# Crystals that contain gallium: maximum zone-centre phonon frequency without LO shift and volume per atom

This memo reports maximum zone-centre phonon frequency without LO shift and volume per atom for 7 crystals that contain gallium. All values come from PBEsol calculations in VASP.

| crystal | structure | max. phonon at Γ, no LO shift (cm⁻¹) | volume per atom (Å³) |
|---|---|---|---|
| YGa2InN4 | P2/m | 606 | 11.41 |
| YScGaN3 | Imm2 | 579 | 11.79 |
| Al2GaBAs4 | Pmm2 | 572 | 20.36 |
| ScGa3N4 | Pm-3m | 568 | 9.99 |
| AlGa2As3 | Imm2 | 356 | 22.77 |
| GaIn3S4 | I-42m | 351 | 23.23 |
| GaIn5SbP5 | P3m1 | 341 | 25.90 |

GaIn5SbP5 tops the table in volume per atom with 25.90 Å³. ScGa3N4 sits at the bottom with 9.99 Å³. The maximum zone-centre phonon frequency without LO shift and the volume per atom mostly move in opposite directions across the table. YScGaN3 and ScGa3N4 go the other way. YScGaN3 has the higher maximum zone-centre phonon frequency without LO shift, 579 cm⁻¹ against 568 cm⁻¹, and still its volume per atom is larger, 11.79 Å³ against 9.99 Å³.